Worked example: maximum shift of a host atom, maximum atomic spin moment and outward shift of the neighbours of point defects in crystals that contain strontium

We start from 7 point defects in crystals that contain strontium. For each of them the table gives the maximum shift of a host atom, maximum atomic spin moment and outward shift of the neighbours, calculated at the PBEsol level with Quantum ESPRESSO.

\begin{tabular}{lrrrrr}
\hline
crystal & crystal structure & defect & max. shift of a host atom (Å) & max. spin moment of an atom (μB) & mean outward shift of neighbours (Å) \\
\hline
Sr2PbO4 & Pbam & Sr vacancy, cell of 27 atoms & 0.34 & 0.28 & 0.19 \\
BaSrTi2O6 & Cm & Ti vacancy (site 2 of 2), cell of 29 atoms & 0.19 & 0.58 & 0.12 \\
SrTiO3 & R3m & Sr vacancy, cell of 34 atoms & 0.10 & 0.11 & 0.08 \\
BaSrMn2O6 & P6\_3/mmc & Ba-on-Sr antisite, cell of 40 atoms & 0.06 & 2.38 & 0.03 \\
SrCl2 & fluorite & Cl vacancy, cell of 23 atoms & 0.04 & 0.03 & -0.01 \\
Sr2HfSnO6 & I4/m & Sr vacancy, cell of 29 atoms & 0.28 & 0.17 & 0.14 \\
BaSr2O3 & P-3m1 & Sr vacancy, cell of 23 atoms & 0.26 & 0.24 & 0.24 \\
\hline
\end{tabular}

Knowing the maximum atomic spin moment of a crystal here tells us little about its maximum shift of a host atom. No crystal in the table exceeds the Ba-on-Sr antisite in BaSrMn2O6 in maximum atomic spin moment (2.38 μB), and none falls below the Cl vacancy in SrCl2 (0.03 μB). Split the table into the 3 crystals that contain barium and the rest. The mean maximum atomic spin moment is 1.07 μB in the first group and 0.15 μB in the second.